In the following table, 12 crystals of three elements are compared by their minimum direct gaps, as calculated with PBEsol0 in VASP 6.6.1. For the relaxation of the structures, which was done first, PBE was used. The mean atomic mass is not a calculated result but follows directly from the chemical formula.

| crystal | minimum direct gap (eV) | mean atomic mass (u) |
|---|---|---|
| TiZnO3 (R3c) | 5.3 | 32 |
| Lu2Si2O7 (C2/m) | 7.0 | 47 |
| Ta3VO10 (Amm2) | 4.0 | 54 |
| BaSnO3 (cubic perovskite) | 3.1 | 61 |
| CsCu2Cl3 (Cmcm) | 4.3 | 61 |
| LaAsS3 (P2_1/m) | 2.9 | 62 |
| HfPb3F10 (Pmmm) | 5.4 | 71 |
| SnPbO3 (cubic perovskite) | 4.4 | 75 |
| CsCaBr3 (cubic perovskite) | 6.4 | 83 |
| CsCu2Br3 (Cmcm) | 3.7 | 83 |
| CsCu2I3 (Cmcm) | 3.8 | 107 |
| La2I3Br3 (P-6) | 4.4 | 112 |

Knowing the minimum direct gap of a crystal in this table gives little indication of its mean atomic mass. A similar minimum direct gap, 5.3 eV for TiZnO3 and 5.4 eV for HfPb3F10, does not imply a similar mean atomic mass here, since the values are 32 u and 71 u. Along CsCu2Cl3 4.3 eV, CsCu2Br3 3.7 eV, CsCu2I3 3.8 eV, where a single element is exchanged for the one below it in the periodic table, the minimum direct gap follows no uniform direction.